### Calculated maximum atomic spin moment and maximum gap near the Fermi level of point defects in crystals that contain nitrogen

The maximum atomic spin moment and maximum gap near the Fermi level of 15 point defects in crystals that contain nitrogen appear in the table that follows. They come from calculations with LDA, carried out in CP2K 2026.2. Before these calculations were made, each structure was relaxed using r2SCAN.

```json
[
  {"crystal": "Ag3SeNO3", "crystal structure": "R3c", "defect": "Ge-doped, cell of 32 atoms", "max. spin moment of an atom (μB)": 0.000, "max. gap near the Fermi level (eV)": 0.5},
  {"crystal": "Ge2SiN4", "crystal structure": "Cc", "defect": "N vacancy (site 4 of 4), cell of 27 atoms", "max. spin moment of an atom (μB)": 0.410, "max. gap near the Fermi level (eV)": 0.9},
  {"crystal": "AlGa7N8", "crystal structure": "Cm", "defect": "Si-doped, cell of 48 atoms", "max. spin moment of an atom (μB)": 0.435, "max. gap near the Fermi level (eV)": 1.0},
  {"crystal": "Ge3N4", "crystal structure": "P6_3/m", "defect": "4.17% Ni", "max. spin moment of an atom (μB)": 1.678, "max. gap near the Fermi level (eV)": 1.0},
  {"crystal": "CuCSN", "crystal structure": "R3m", "defect": "Al-doped, cell of 52 atoms", "max. spin moment of an atom (μB)": 0.598, "max. gap near the Fermi level (eV)": 1.1},
  {"crystal": "ScAl2N3", "crystal structure": "Cm", "defect": "N vacancy (site 1 of 6), cell of 35 atoms", "max. spin moment of an atom (μB)": 0.266, "max. gap near the Fermi level (eV)": 1.3},
  {"crystal": "GaAlN2", "crystal structure": "Cm", "defect": "Al interstitial, cell of 37 atoms", "max. spin moment of an atom (μB)": 0.443, "max. gap near the Fermi level (eV)": 1.3},
  {"crystal": "Al3Ga2InN6", "crystal structure": "Cm", "defect": "Al vacancy (site 3 of 3), cell of 35 atoms", "max. spin moment of an atom (μB)": 0.731, "max. gap near the Fermi level (eV)": 1.4},
  {"crystal": "Zr3Sn3N8", "crystal structure": "R-3m", "defect": "Zr vacancy (6-fold site), cell of 27 atoms", "max. spin moment of an atom (μB)": 0.556, "max. gap near the Fermi level (eV)": 1.6},
  {"crystal": "ScAlN2", "crystal structure": "P3m1", "defect": "Se-doped, cell of 36 atoms", "max. spin moment of an atom (μB)": 0.191, "max. gap near the Fermi level (eV)": 2.6},
  {"crystal": "Al5BN6", "crystal structure": "R3", "defect": "Ge-doped, cell of 48 atoms", "max. spin moment of an atom (μB)": 0.452, "max. gap near the Fermi level (eV)": 2.8},
  {"crystal": "MgCN2", "crystal structure": "R-3m", "defect": "Se-doped, cell of 64 atoms", "max. spin moment of an atom (μB)": 0.490, "max. gap near the Fermi level (eV)": 3.0},
  {"crystal": "BN", "crystal structure": "–", "defect": "B vacancy, sheet, cell of 31 atoms", "max. spin moment of an atom (μB)": 0.808, "max. gap near the Fermi level (eV)": 3.0},
  {"crystal": "AlN", "crystal structure": "wurtzite", "defect": "Al vacancy, cell of 35 atoms", "max. spin moment of an atom (μB)": 0.669, "max. gap near the Fermi level (eV)": 3.5},
  {"crystal": "MgSiN2", "crystal structure": "Pna2_1", "defect": "B-doped, cell of 32 atoms", "max. spin moment of an atom (μB)": 0.306, "max. gap near the Fermi level (eV)": 3.9}
]
```

At one end of the range of maximum gaps near the Fermi level stands B-doped MgSiN2, with 3.9 eV. At the other end is Ge-doped Ag3SeNO3, with 0.5 eV. Setting the maximum atomic spin moment against the maximum gap near the Fermi level, we find no consistent pattern in these crystals.